On the density, bulk modulus and elastic constant C13 of crystals of two elements

Collected below are the density, bulk modulus and elastic constant C13 of 8 crystals of two elements, obtained from r2SCAN calculations carried out with the unnamed plane-wave code.

```
crystal,structure,density (g/cm³),bulk modulus (GPa),C13 (GPa)
Hf5Se4,I4/m,10.5,94.56,74
NbN,rock salt,8.3,324.50,160
SiGe,wurtzite,3.9,84.37,26
MoB,I4_1/amd,8.6,325.03,193
La2O3,P-4m2,5.8,95.44,54
SiGe4,R-3m,4.8,76.66,29
WP,WC type,12.3,254.24,174
VSi2,I4/mmm,4.7,185.51,92
```

The table shows a general tendency for the density to rise with the elastic constant C13, even if individual crystals depart from it. The tendency is not without exceptions. Thus NbN has a higher elastic constant C13 than Hf5Se4 (160 GPa against 74 GPa), yet its density is lower: 8.3 g/cm³ compared with 10.5 g/cm³. A further exception is provided by VSi2 and La2O3. Although VSi2 has the higher elastic constant C13 (92 GPa against 54 GPa), its density is lower than that of La2O3 (4.7 g/cm³ against 5.8 g/cm³).